## Mean nearest-neighbour distance and formation energy of crystals of two elements

Using MACE with MACE-MPA-0+D3(BJ), I calculated the mean nearest-neighbour distance and formation energy of 8 crystals of two elements, as listed below. The mean atomic mass was not a result of the calculations but followed from the formula.

\begin{tabular}{lrrrr}
\hline
crystal & structure & mean nearest-neighbour distance (Å) & mean atomic mass (u) & formation energy (eV/atom) \\
\hline
Ta2O5 & Cmmm & 1.95 & 63.13 & -3.020 \\
SiO2 & P4\_12\_12 & 1.63 & 20.03 & -2.992 \\
CaCl2 & Pnnm & 2.73 & 36.99 & -2.651 \\
PbO & Pbcm & 2.26 & 111.60 & -1.271 \\
H2O & I4\_1/amd & 0.99 & 6.00 & -1.201 \\
TeO3 & Pnma & 1.94 & 43.90 & -1.076 \\
InS & Pnnm & 2.53 & 73.44 & -0.616 \\
CdSb & Pbca & 2.80 & 117.09 & 0.003 \\
\hline
\end{tabular}

CdSb had the largest mean nearest-neighbour distance in the table (2.80 Å), and H2O had the smallest mean nearest-neighbour distance (0.99 Å). There was a general tendency for a larger mean nearest-neighbour distance to go with a higher mean atomic mass. One exception was CaCl2: its mean nearest-neighbour distance was larger than that of Ta2O5 (2.73 Å against 1.95 Å), yet its mean atomic mass was lower (36.99 u against 63.13 u).